The table below lists the surface energy, work function and mean nearest-neighbour distance of 14 films with (11-20) faces, all of which were calculated with PBE in the unnamed code.

| crystal | crystal structure | film | surface energy (J/m²) | work function (eV) | mean nearest-neighbour distance (Å) |
|---|---|---|---|---|---|
| Os(11-20) | hcp | 12.4 Å | 4.1 | 4.78 | 2.6385 |
| CrAgTe2(11-20) | R3m | 8.2 Å | 0.3 | 4.76 | 2.6821 |
| Ni3Ir(11-20) | R-3m | 7.8 Å | 2.3 | 4.59 | 2.4368 |
| Si4Ge2SnC3(11-20) | R3m | 7.0 Å | 0.8 | 4.54 | 2.0518 |
| Cu3AgPt(11-20) | R3m | 8.2 Å | 1.4 | 4.47 | 2.5300 |
| AlAgTe2(11-20) | R-3m | 6.1 Å | 0.4 | 4.45 | 2.7816 |
| In2CN(11-20) | R-3m | 5.0 Å | 1.2 | 4.39 | 2.3020 |
| TaN(11-20) | WC type | 5.9 Å | 3.0 | 4.38 | 2.1171 |
| NbSiC2(11-20) | P3m1 | 6.4 Å | 1.9 | 4.20 | 1.9025 |
| Bi(11-20) | R-3m | 9.2 Å | 0.3 | 4.06 | 3.0658 |
| TiAl4(11-20) | R-3m | 7.3 Å | 1.2 | 3.76 | 2.7483 |
| ZrNbN2(11-20) | P-6m2 | 4.6 Å | 2.3 | 3.66 | 2.0469 |
| CaSi2(11-20) | R-3m | 3.9 Å | 0.8 | 3.60 | 2.5224 |
| LaY(11-20) | P3m1 | 7.4 Å | 0.9 | 2.80 | 3.4891 |

Of all the crystals listed, Os(11-20) shows the largest work function (4.78 eV) and LaY(11-20) the smallest (2.80 eV). Sorting the crystals by work function does not bring their surface energy into any recognizable order.

Averaged over the 3 crystals that contain silver, the work function comes to 4.56 eV, compared with 4.07 eV for the others. The comparison of AlAgTe2(11-20) with TaN(11-20) shows that a similar work function (4.45 eV and 4.38 eV) can go along with a distinctly different surface energy (0.4 J/m² and 3.0 J/m²).